The table lists the volume per atom, Young's modulus and elastic constant C11 of 7 crystals of space group Fm-3m that contain fluorine, calculated with r2SCAN in VASP. Mean atomic mass is derived from composition and is not a calculated result.

```
crystal   volume per atom (Å³)  mean atomic mass (u)  Young's modulus (GPa)  C11 (GPa)
Cs2PtF6                   20.3                  63.9                  20.11         28
Cs2PdF6                   20.1                  54.0                  20.65         28
Cs2MnF6                   19.7                  48.3                  20.90         30
Rb2KAsF6                  18.7                  39.9                  38.21         86
Rb2KAlF6                  16.2                  35.1                  57.62         99
ZrVF6                     16.9                  32.0                  91.74        224
HfVF6                     16.6                  42.9                  95.30        236
```

The Young's modulus ranges from 20.11 GPa for Cs2PtF6 to 95.30 GPa for HfVF6. Elastic constant C11 and Young's modulus tend to rise together: a higher elastic constant C11 mostly means a higher Young's modulus.